Substitution energy and distance to the site's neighbours across germanium-doped crystals

For 9 germanium-doped crystals we now have substitution energy and distance to the site's neighbours, calculated at the PET-OMAD-S level in UPET. They are all in the table.

| crystal | crystal structure | defect | substitution energy (eV) | mean distance to neighbours (Å) |
|---|---|---|---|---|
| WMoSi4 | P2_1/m | Ge-doped, cell of 24 atoms | 0.684 | 2.640 |
| GaIn2SbAs2 | P3m1 | Ge-doped, cell of 24 atoms | 0.630 | 2.530 |
| GaIn2Sb3 | Pm | Ge-doped, cell of 24 atoms | 0.622 | 2.572 |
| GaPd5As | P4/mmm | Ge-doped, cell of 28 atoms | 0.597 | 2.750 |
| GaN | zinc blende | Ge-doped, cell of 32 atoms | 0.594 | 1.889 |
| Ga | Cmce | Ge-doped, cell of 32 atoms | 0.239 | 2.690 |
| Au | fcc | Ge-doped, cell of 27 atoms | 0.229 | 2.880 |
| Al2In | CdI2 type | Ge-doped, cell of 27 atoms | 0.114 | 3.034 |
| Ba3SrSi8 | R32 | Ge-doped, cell of 24 atoms | −0.171 | 2.488 |

Knowing the distance to the site's neighbours here doesn't tell you much about the substitution energy. Ge-doped GaIn2SbAs2 and Ge-doped Ba3SrSi8 have nearly the same distance to the site's neighbours (2.530 Å and 2.488 Å) but clearly different substitution energies: 0.630 eV and −0.171 eV. Mean substitution energy: 0.536 eV for the 5 crystals that contain gallium, 0.214 eV for all others. The substitution energy runs from −0.171 eV for Ge-doped Ba3SrSi8 up to 0.684 eV for Ge-doped WMoSi4.

The defects are neutral, and their energies are for atoms exchanged with the pure elements.